Band gap and formation energy across a set of crystals that contain barium

In Quantum ESPRESSO, with PBE, the band gap and formation energy were calculated for 16 crystals that contain barium, and the table reports the results. The column of mean atomic mass needs no calculation, since it follows from the formula.

| crystal | structure | band gap (eV) | formation energy (eV/atom) | mean atomic mass (u) |
|---|---|---|---|---|
| K2Ba3SrCa2 | R3m | 0.000 | 0.1176 | 82.25 |
| Ba6TeCN2 | P-6m2 | 0.000 | -0.2304 | 99.16 |
| Ba3InCdSb4 | Cm | 0.000 | -0.7695 | 125.14 |
| Ba5CaSb2N2 | I4/mmm | 0.000 | -0.8265 | 99.83 |
| Ba2AgAuP2 | P-6m2 | 0.000 | -0.8364 | 106.91 |
| Ba4Zn2BiSb3 | Cm | 0.305 | -0.8572 | 125.43 |
| BaCa2PbO | P4/mmm | 0.000 | -1.4063 | 88.14 |
| Ba2LaCu3O7 | Pmmm | 0.000 | -1.7862 | 55.09 |
| Ba2In2O5 | Ima2 | 0.904 | -2.0507 | 64.92 |
| Ba4SnPbO8 | P2/m | 1.369 | -2.0639 | 71.66 |
| Ba2TiRuO6 | Amm2 | 0.000 | -2.4245 | 51.96 |
| Ba2La2CuO6 | I4/mmm | 0.000 | -2.4804 | 64.73 |
| Ba3Ti2RuO9 | P4/mmm | 0.000 | -2.6433 | 50.19 |
| BaZr3O6 | P4/mmm | 0.000 | -2.7149 | 50.70 |
| Ba2Hf4SnPbO12 | Pmm2 | 3.268 | -2.9438 | 75.33 |
| Ba3SrCl4F4 | I4mm | 5.500 | -3.2761 | 59.78 |

Among these crystals, K2Ba3SrCa2 has the highest formation energy, at 0.1176 eV/atom, while Ba3SrCl4F4 has the lowest, at -3.2761 eV/atom. Crystals with a higher mean atomic mass mostly have a higher formation energy as well. The tendency does not hold for Ba4Zn2BiSb3 and K2Ba3SrCa2. Of the two, Ba4Zn2BiSb3 has the higher mean atomic mass (125.43 u against 82.25 u), while its formation energy is lower: -0.8572 eV/atom against 0.1176 eV/atom. Likewise, Ba2Hf4SnPbO12 has a higher mean atomic mass than Ba2LaCu3O7 (75.33 u and 55.09 u, respectively), but the formation energy of Ba2Hf4SnPbO12 is lower, at -2.9438 eV/atom against -1.7862 eV/atom. The 9 crystals that contain oxygen have a mean formation energy of -2.2793 eV/atom, the others one of -0.9541 eV/atom.